For 10 crystals of space group Imm2, the density, formation energy and volume per atom given below were calculated with PBEsol using VASP.

```
crystal      density (g/cm³)  formation energy (eV/atom)  volume per atom (Å³)
Ta5NbC3N3               12.8                       -0.81                11.600
HfMo4CN4                10.0                       -0.61                10.443
HfTiNbN3                 9.6                       -1.72                10.444
Hf2WSiO8                 8.9                       -2.85                10.808
Hf2SiSnO8                7.8                       -2.85                11.168
MgZnHg3Te5               6.7                       -0.31                32.947
LuYSc2O6                 6.1                       -3.57                12.267
Ga2In3Sb4As              5.6                       -0.09                30.873
Al2InSb3                 4.8                       -0.10                30.955
Be4CdSe4S                4.5                       -0.75                18.277
```

Where the density is higher, the volume per atom is usually smaller. One departure from the trend concerns MgZnHg3Te5 and Be4CdSe4S. The density is 6.7 g/cm³ for MgZnHg3Te5 and 4.5 g/cm³ for Be4CdSe4S, while the volume per atom is 32.947 Å³ and 18.277 Å³ respectively, so the volume per atom of MgZnHg3Te5 is larger. MgZnHg3Te5 is denser than Be4CdSe4S despite occupying more volume per atom. Its atoms are heavier on average, with a mean atomic mass of 132.9 u compared with 49.6 u, and this accounts for the difference. The density is highest for Ta5NbC3N3, with 12.8 g/cm³, and lowest for Be4CdSe4S, with 4.5 g/cm³.